**Data on point defects in crystals that contain gallium: outward shift of the neighbours and defect formation energy**

For 10 point defects in crystals that contain gallium, the outward shift of the neighbours and defect formation energy given here were obtained from PET-OMat-S+D3(BJ) calculations carried out with UPET.

```
crystal	crystal structure	defect	mean outward shift of neighbours (Å)	defect formation energy (eV)
Ga3SbAsP	Imm2	P-on-Sb antisite, cell of 30 atoms	-0.204	-0.734
AlGa2In3P6	P3m1	Ga-on-In antisite (site 3 of 3), cell of 36 atoms	-0.142	-0.539
Al4Ga2As3P3	Pm	Ga-on-Al antisite (site 1 of 4), cell of 24 atoms	0.007	0.309
GaIn2P3	Imm2	In-on-Ga antisite, cell of 30 atoms	0.148	0.437
GaAlSb2	P3m1	Ga-on-Sb antisite (site 6 of 6), cell of 36 atoms	-0.159	1.080
AlGa2In2P5	R3m	P vacancy (next to 1 Al and 3 In), cell of 29 atoms	-0.261	1.923
Ga2TeSe	P-6m2	Ga-on-Se antisite, cell of 32 atoms	0.020	2.463
GaAlAs2	I-42d	Ga-on-As antisite, cell of 40 atoms	0.014	2.483
Ga4Se3S	P3m1	Se vacancy (site 1 of 3), cell of 31 atoms	-0.269	2.758
AlGa3P4	P-43m	Al-on-P antisite, cell of 32 atoms	0.128	3.410
```

Across these entries, the defect formation energy does not follow the outward shift of the neighbours in any recognizable way. The outward shift of the neighbours is largest for the In-on-Ga antisite in GaIn2P3, at 0.148 Å, and smallest for the Se vacancy in Ga4Se3S, at -0.269 Å. The energies listed are for neutral defects, where atoms are exchanged with the pure elements.